Calculated formation energy and volume per atom for crystals of three elements

For 7 crystals of three elements, the table gives the formation energy and volume per atom as calculated with MACE-MPA-0+D3(BJ) in MACE. Unlike the other columns, the mean atomic mass is taken from the formula.

| crystal | formation energy (eV/atom) | mean atomic mass (u) | volume per atom (Å³) |
|---|---|---|---|
| BaSiN2 (P3m1) | -0.35 | 48 | 16.5 |
| Ag2TeO3 (Pma2) | -0.65 | 65 | 14.9 |
| Ga2BiN3 (P3m1) | -0.14 | 65 | 13.8 |
| SrMg2O3 (Immm) | -2.92 | 31 | 12.2 |
| SiTeO4 (Cmmm) | -1.80 | 37 | 11.0 |
| AlGa3O6 (Pm) | -2.26 | 33 | 10.1 |
| NbBO4 (I4_1/amd) | -2.69 | 28 | 9.0 |

On the whole, the mean atomic mass is higher where the volume per atom is larger. BaSiN2 and Ga2BiN3 are an exception. With 16.5 Å³ against 13.8 Å³, BaSiN2 has the larger volume per atom, yet its mean atomic mass of 48 u is lower than the 65 u of Ga2BiN3. BaSiN2 has the largest volume per atom in the table, 16.5 Å³, and NbBO4 the smallest volume per atom, 9.0 Å³.